**Worked example: elastic constant C44 and Poisson's ratio of crystals that contain antimony**

In this exercise we work with 7 crystals that contain antimony, whose elastic constant C44 and Poisson's ratio were computed at the SG4 level in VASP 6.6.1. Unlike the other columns, the mean atomic mass comes from the chemical formula, not from the calculations.

| crystal | structure | mean atomic mass (u) | C44 (GPa) | Poisson's ratio |
|---|---|---|---|---|
| Al4GaSb2As3 | I-4m2 | 65 | 42.9 | 0.279 |
| Ga3InSb4 | P-43m | 101 | 30.9 | 0.284 |
| Ga2In5Sb7 | R3m | 112 | 18.8 | 0.301 |
| In4GeSb2Te | I-42m | 113 | 25.1 | 0.305 |
| GaHgSbSe | R3m | 118 | 20.0 | 0.307 |
| InSb | zinc blende | 118 | 26.3 | 0.298 |
| GaHgSbTe | R3m | 130 | 18.8 | 0.306 |

- Reading down the column, GaHgSbSe has the highest Poisson's ratio, 0.307, and Al4GaSb2As3 the lowest, 0.279.
- As a rule, though not without exceptions, a higher Poisson's ratio goes with a lower elastic constant C44 in this table.
- Against the tendency, GaHgSbSe combines a higher Poisson's ratio than Ga2In5Sb7 (0.307 against 0.301) with an elastic constant C44 that is higher (20.0 GPa against 18.8 GPa).

Whether every one of these crystals can actually be made is not shown by such calculations. Some exist only on paper.